A table of computed volume per atom, formation energy and maximum atomic spin moment for crystals that contain lanthanum

We report the volume per atom, formation energy and maximum atomic spin moment of 8 crystals that contain lanthanum. All values were computed with PBE in VASP 6.6.1.

| crystal | volume per atom (Å³) | formation energy (eV/atom) | max. spin moment of an atom (μB) |
|---|---|---|---|
| La3MnAl2O9 (P4/mmm) | 11.4 | -3.065 | 3.39 |
| La2CuSnO6 (R-3) | 13.3 | -2.287 | 0.62 |
| La4MnFeRu2Si4 (I-42m) | 21.0 | -0.652 | 2.30 |
| LaCo2SiGe (P4/nmm) | 16.5 | -0.608 | 0.38 |
| LaYNi10 (Pmmm) | 13.9 | -0.304 | 0.38 |
| La3Co13B2 (P6/mmm) | 13.5 | -0.140 | 1.54 |
| La8Ni5B12 (C2/m) | 17.2 | -0.126 | 0.00 |
| LaYRu6Sn4 (P6/mmm) | 20.1 | -0.116 | 0.37 |

Crystals with a larger maximum atomic spin moment tend to have a lower formation energy. The trend is not strict. La3Co13B2 and LaCo2SiGe form an exception. La3Co13B2 leads in maximum atomic spin moment, with 1.54 μB against 0.38 μB. Its formation energy is higher nonetheless, with -0.140 eV/atom against -0.608 eV/atom. The formation energy reaches its maximum of -0.116 eV/atom for LaYRu6Sn4. Its minimum, -3.065 eV/atom, belongs to La3MnAl2O9.